# Minimum direct gap, volume per atom and formation energy of crystals that contain indium

This table reports calculated minimum direct gap, volume per atom and formation energy for 18 crystals that contain indium. The calculations used PBE in Quantum ESPRESSO 7.5.

| crystal | structure | minimum direct gap (eV) | volume per atom (Å³) | formation energy (eV/atom) |
|---|---|---|---|---|
| La2ScInO6 | P2_1/c | 3.526 | 13.985 | -3.0085 |
| ScInO3 | R-3 | 3.270 | 12.541 | -2.4926 |
| ScGaInN3 | P3m1 | 1.577 | 11.399 | -0.4913 |
| Y2ScInN4 | R-3m | 1.511 | 13.466 | -1.2382 |
| Y3InN4 | R-3m | 1.491 | 14.283 | -1.2230 |
| Y3InN4 | C2/m | 1.425 | 14.351 | -1.2104 |
| LiZn2InSe4 | I-42m | 1.361 | 25.046 | -0.7869 |
| YAlInN3 | Imm2 | 1.228 | 12.201 | -0.6967 |
| Ga2InN3 | I4/mmm | 1.220 | 10.959 | 0.1855 |
| AlIn2P3 | I-4m2 | 1.135 | 24.360 | -0.3566 |
| AlInB2N4 | Pm | 0.782 | 10.481 | -0.5540 |
| La3Sc2InN6 | P3m1 | 0.613 | 15.241 | -1.0980 |
| Y2In3BN6 | Cm | 0.492 | 14.898 | -0.3915 |
| GaInAsP | Pmc2_1 | 0.309 | 24.918 | -0.2919 |
| In2BP3 | I-4m2 | 0.283 | 20.746 | 0.0507 |
| AlIn4As2P3 | R3m | 0.232 | 26.403 | -0.2878 |
| In5AsP4 | I-4m2 | 0.192 | 27.006 | -0.2376 |
| AlIn5N6 | R3 | 0.176 | 14.943 | -0.1332 |

In most cases, the formation energy is lower where the minimum direct gap is larger. Ga2InN3 and GaInAsP depart from this tendency. Ga2InN3 has the larger minimum direct gap (1.220 eV against 0.309 eV), yet its formation energy (0.1855 eV/atom) is higher than that of GaInAsP (-0.2919 eV/atom). Another exception is found in ScGaInN3 relative to La3Sc2InN6: the minimum direct gap is larger for ScGaInN3 (1.577 eV versus 0.613 eV), whereas the formation energy is higher for ScGaInN3 (-0.4913 eV/atom versus -1.0980 eV/atom). La2ScInO6 has the largest minimum direct gap in the table (3.526 eV), and AlIn5N6 the smallest minimum direct gap (0.176 eV). Averaged over the 5 crystals that contain scandium, the minimum direct gap is 2.099 eV. For the remaining crystals, the mean is 0.794 eV.